# The formation energy and Fermi velocity of crystals of space group P2/m that contain molybdenum

In this example, VASP and PBEsol were used to calculate the formation energy and Fermi velocity for 18 crystals of space group P2/m that contain molybdenum, and the results are collected in the table below. Only the mean atomic mass is not calculated here. It is simply derived from the formula of each crystal.

| crystal | formation energy (eV/atom) | mean Fermi velocity (×10⁵ m/s) | mean atomic mass (u) |
|---|---|---|---|
| ZrVMo2 | 0.07 | 3.9 | 83.52 |
| TaWMo2 | -0.09 | 7.6 | 139.17 |
| HfTiMo2 | 0.00 | 4.2 | 104.56 |
| HfCrMo2 | 0.12 | 4.4 | 105.60 |
| ScVMo2 | 0.13 | 3.8 | 71.95 |
| TiNbMo2 | -0.08 | 3.9 | 83.17 |
| NiRu2Mo | 0.21 | 2.9 | 89.20 |
| NbVMo2 | -0.07 | 5.3 | 83.94 |
| TaNbMo2 | -0.10 | 6.2 | 116.44 |
| Ti2CoMo | -0.11 | 3.0 | 62.65 |
| LaVMo2 | 0.46 | 3.2 | 95.44 |
| Ti2MnMo | -0.07 | 3.4 | 61.66 |
| Ti2FeMo | -0.09 | 3.2 | 61.88 |
| LuVMo2 | 0.27 | 3.7 | 104.45 |
| AgMo3 | 0.36 | 3.9 | 98.93 |
| TaMo3 | -0.10 | 7.2 | 117.20 |
| HfVMo2 | 0.04 | 3.9 | 105.33 |
| NiMo3 | 0.13 | 3.5 | 86.64 |

The highest Fermi velocity belongs to TaWMo2, at 7.6 ×10⁵ m/s. At the other end sits NiRu2Mo, whose Fermi velocity of 2.9 ×10⁵ m/s is the lowest in the table. As a general pattern, the Fermi velocity tends to be higher where the mean atomic mass is higher. Some crystals may not follow it. Exceptions do occur, such as NiRu2Mo compared with ScVMo2. With 89.20 u against 71.95 u, NiRu2Mo has the higher mean atomic mass, but its Fermi velocity (2.9 ×10⁵ m/s) is lower than that of ScVMo2 (3.8 ×10⁵ m/s). Here is another way to group the data. Taking only the 3 crystals that contain tantalum, the mean Fermi velocity is 7.0 ×10⁵ m/s. All the others give 3.7 ×10⁵ m/s.